For this report I calculated the distance to the site's neighbours and change in volume per atom of 10 point defects in crystals that contain germanium with PBEsol, using GPAW 26.7.0, and the results are collected in the table.

| crystal | crystal structure | defect | mean distance to neighbours (Å) | change in volume (%) |
|---|---|---|---|---|
| GeO2 | rutile | F-doped, cell of 24 atoms | 2.0775 | 3.54 |
| ZnGeO3 | R-3 | Au-doped, cell of 40 atoms | 2.1624 | 2.35 |
| Si7Ge5 | Cm | Al-doped, cell of 24 atoms | 2.4269 | 0.63 |
| Si4Ge | R-3m | 12.5% Ga | 2.4513 | 1.74 |
| SiGe | Cm | Bi-doped, −1% biaxial strain in the (10-10) plane, cell of 54 atoms | 2.6341 | 0.87 |
| SiGe3 | P3m1 | Bi-doped, cell of 48 atoms | 2.6892 | 1.75 |
| GeSn | Pmma | 25% In | 2.7176 | -1.39 |
| Si5Ge5Sn2 | Pm | Sb-doped, cell of 24 atoms | 2.7202 | 2.72 |
| MoGe2 | Pnma | 6.25% Sb | 2.8431 | 1.82 |
| Ti3GeC2 | P6_3/mmc | 25% Sn | 3.0056 | 1.98 |

As far as this table shows, the distance to the site's neighbours does not follow the change in volume per atom in any obvious way. The distance to the site's neighbours ranges from 2.0775 Å for F-doped GeO2 to 3.0056 Å for Ti3GeC2 with 25% Sn.